## Computed band gap, effective hole mass and effective electron mass of crystals that contain aluminium

We calculate the band gap, effective hole mass and effective electron mass of 9 crystals that contain aluminium with PBE+D2, using Quantum ESPRESSO 7.5, and collect the results in the table below. We take the crystal structures as relaxed with PBEsol and do not relax them again.

| crystal | structure | band gap (eV) | hole mass (mₑ) | electron mass (mₑ) |
|---|---|---|---|---|
| Al2SbAs | P3m1 | 0.323 | 0.2 | 0.104 |
| AlGa2Sb2P | I-4m2 | 0.498 | 0.1 | 0.184 |
| Al2GaInS6 | P-3m1 | 0.976 | 0.3 | 0.458 |
| AlGaIn2S6 | R3 | 0.991 | 0.7 | 0.113 |
| AlGa2As2P | I-4m2 | 1.335 | 0.2 | 0.086 |
| AlInS3 | R32 | 1.558 | 0.7 | 0.141 |
| YAlN2 | P3m1 | 1.825 | 1.9 | 0.254 |
| Al2GaInO6 | P-3m1 | 2.737 | 1.5 | 0.286 |
| Al3GaO6 | R3 | 4.868 | 1.8 | 0.382 |

The effective hole mass is largest for YAlN2, at 1.9 mₑ, and smallest for AlGa2Sb2P, at 0.1 mₑ. The band gap and the effective hole mass tend to move together: where the band gap is larger, the effective hole mass is usually larger too. AlGa2As2P departs from this tendency. Its band gap is larger than that of Al2GaInS6 (1.335 eV against 0.976 eV), but its effective hole mass is smaller (0.2 mₑ against 0.3 mₑ).